## Band gap, volume per atom, maximum zone-centre phonon frequency without LO shift and Young's modulus calculated for crystals that contain zirconium

For 15 crystals that contain zirconium, the band gap, volume per atom, maximum zone-centre phonon frequency without LO shift and Young's modulus were computed at the PBE+D3(BJ) level with VASP. The results are collected in the table.

```
crystal     structure  band gap (eV)  volume per atom (Å³)  max. phonon at Γ, no LO shift (cm⁻¹)  Young's modulus (GPa)
CeZrS2O2          R3m            1.1                 18.10                                   495                     56
ZrS3           P2_1/m            1.0                 20.24                                   515                     65
ZrSiTe         P4/nmm            0.0                 20.73                                   338                    145
Zr2HfSeS5        P3m1            0.3                 22.14                                   343                     68
ZrHfP2Cl2          Pm            1.7                 22.77                                   353                     53
ZrHfSe3S         P3m1            0.2                 23.63                                   314                     65
ZrHfSe3S           Pm            0.3                 23.71                                   299                     65
Zr3HfSe6S2         Pm            0.2                 23.73                                   309                     65
ZrIN             Pmmn            1.3                 23.91                                   628                     67
ZrHf2Se6        P-31m            0.2                 24.25                                   231                     65
ZrPtSn2Se8       P2/m            0.0                 24.51                                   232                     42
ZrSnSe4          P2/m            0.0                 25.17                                   244                     44
ZrAsBr           P3m1            1.3                 25.40                                   260                     51
ZrTiCl8            P2            2.5                 26.18                                   440                     17
ZrSnCl8            P2            2.4                 27.53                                   390                     16
```

Where the volume per atom is larger, the Young's modulus is, as a rule, lower. This tendency is not followed by ZrIN and CeZrS2O2. Although ZrIN has the larger volume per atom (23.91 Å³ against 18.10 Å³), its Young's modulus is higher (67 GPa against 56 GPa). A mean Young's modulus of 29 GPa is found for the 3 crystals that contain chlorine, compared with 66 GPa for the remainder.